# Zinc-doped crystals that contain nitrogen and their distance to the site's neighbours, substitution energy and change in volume per atom

The table holds calculated distance to the site's neighbours, substitution energy and change in volume per atom. It covers 13 zinc-doped crystals that contain nitrogen. The calculations used PET-MAD-S 1.6 in UPET.

```
crystal,crystal structure,defect,mean distance to neighbours (Å),substitution energy (eV),change in volume (%)
Ti2InN,P6_3/mmc,"Zn-doped, cell of 32 atoms",3.004,0.04,-1.360
YSc2InN4,I-4m2,"Zn-doped, cell of 32 atoms",2.352,0.74,-1.126
In2PN,P3m1,"Zn-doped, cell of 36 atoms",2.271,0.88,-1.303
NbN,NiAs type,"Zn-doped, cell of 36 atoms",2.252,2.45,-0.574
MgHf2IN3,P4/mmm,"Zn-doped, cell of 28 atoms",2.240,2.21,-0.014
ScAlGaN3,I4mm,"Zn-doped, cell of 30 atoms",2.204,1.20,0.241
Al3GaP2N2,P3m1,"Zn-doped, cell of 32 atoms",2.117,0.39,-0.370
GaIn3N4,P-43m,"Zn-doped, cell of 32 atoms",2.062,1.04,-1.411
Al2Ga4PN5,P3m1,"Zn-doped, cell of 48 atoms",2.043,2.89,0.659
GaAlN2,P3m1,"Zn-doped, cell of 32 atoms",2.007,4.05,0.978
Al5Ga3N8,Cm,"Zn-doped, cell of 32 atoms",2.000,2.23,0.401
Al2GaN3,P6_3mc,"Zn-doped, cell of 48 atoms",1.992,2.17,0.268
AlBN2,P3m1,"Zn-doped, −1% biaxial strain in the (0001) plane, cell of 36 atoms",1.965,2.06,1.136
```

As a rule, the change in volume per atom is smaller where the distance to the site's neighbours is larger. The rule is not strict. Compare Zn-doped NbN and Zn-doped GaIn3N4. The distance to the site's neighbours of Zn-doped NbN is larger: 2.252 Å against 2.062 Å. But its change in volume per atom is larger: -0.574 % against -1.411 %.

Zn-doped Al2Ga4PN5 and Zn-doped Al2GaN3 form a further exception. With 2.043 Å, Zn-doped Al2Ga4PN5 has a larger distance to the site's neighbours than Zn-doped Al2GaN3 with 1.992 Å. But the change in volume per atom of Zn-doped Al2Ga4PN5 is larger: 0.659 % for Zn-doped Al2Ga4PN5, 0.268 % for Zn-doped Al2GaN3. Zn-doped In2PN and Zn-doped MgHf2IN3 have nearly the same distance to the site's neighbours: 2.271 Å and 2.240 Å. Their change in volume per atom differs clearly: -1.303 % and -0.014 %. The largest change in volume per atom belongs to Zn-doped AlBN2, at 1.136 %. The smallest change in volume per atom belongs to Zn-doped GaIn3N4, at -1.411 %. For the 4 crystals that contain indium, the change in volume per atom averages -1.300 %. The remaining crystals average 0.303 %. Each defect is neutral. Its energy assumes atoms are exchanged with the pure elements.